### Table of surface energy and density of states near the Fermi level for films with (001) faces

The table lists surface energy and density of states near the Fermi level for 8 films with (001) faces. All values were calculated at the PBE level with FLEUR.

```
crystal     crystal structure    film  surface energy (J/m²)  DOS within 0.2 eV of the Fermi level (states/eV per atom)
Mo(001)                   bcc   9.5 Å                  3.216                                                       0.98
Fe2Ni(001)             I4/mmm  16.7 Å                  2.521                                                       0.89
AlNi(001)               P2_13   6.9 Å                  1.777                                                       0.50
Al2Ni(001)               Immm   4.0 Å                  1.528                                                       0.77
TiN(001)            rock salt   8.5 Å                  1.306                                                       0.54
AuSn4(001)               Ccce  13.1 Å                  0.443                                                       0.52
In(001)                   bcc   9.5 Å                  0.363                                                       0.46
Ge(001)                 Pm-3m  10.8 Å                  0.359                                                       0.49
```

The highest surface energy in the table is that of Mo(001) (3.216 J/m²), the lowest that of Ge(001) (0.359 J/m²). The data show a general tendency for density of states near the Fermi level to increase as surface energy increases. One exception: surface energy is 1.777 J/m² for AlNi(001) and 1.306 J/m² for TiN(001), while density of states near the Fermi level is 0.50 states/eV per atom for AlNi(001) and 0.54 states/eV per atom for TiN(001), so the density of states near the Fermi level of AlNi(001) is lower despite its higher surface energy.